Crystals of space group Fm-3m that contain chlorine: lattice parameter a and maximum zone-centre phonon frequency without LO shift

These 10 crystals of space group Fm-3m that contain chlorine are listed with their lattice parameter a and maximum zone-centre phonon frequency without LO shift, which we calculated with r2SCAN in the unnamed plane-wave code.

```
crystal       a (Å)  max. phonon at Γ, no LO shift (cm⁻¹)
Cs2AgBiCl6  10.8154                                   275
Cs2LiLaCl6  10.7274                                   275
Cs2TeCl6    10.5743                                   280
Cs2InAgCl6  10.5169                                   283
Cs2ZrCl6    10.5086                                   319
Cs2LiYCl6   10.4932                                   281
Cs2ScAgCl6  10.4691                                   296
Cs2PtCl6    10.3370                                   331
Cs2AlAgCl6  10.2344                                   308
Rb2SnCl6    10.1794                                   308
```

Maximum zone-centre phonon frequency without LO shift and lattice parameter a roughly move against each other: where the maximum zone-centre phonon frequency without LO shift is higher, the lattice parameter a is mostly smaller. The trend fails for Cs2ZrCl6 and Cs2ScAgCl6. Cs2ZrCl6 leads in maximum zone-centre phonon frequency without LO shift, 319 cm⁻¹ to 296 cm⁻¹, and yet its lattice parameter a of 10.5086 Å is larger than the 10.4691 Å of Cs2ScAgCl6. Compare Cs2PtCl6 with Rb2SnCl6 as well. The maximum zone-centre phonon frequency without LO shift is higher for Cs2PtCl6, 331 cm⁻¹ against 308 cm⁻¹, yet the lattice parameter a of Cs2PtCl6 is larger: 10.3370 Å against 10.1794 Å for Rb2SnCl6.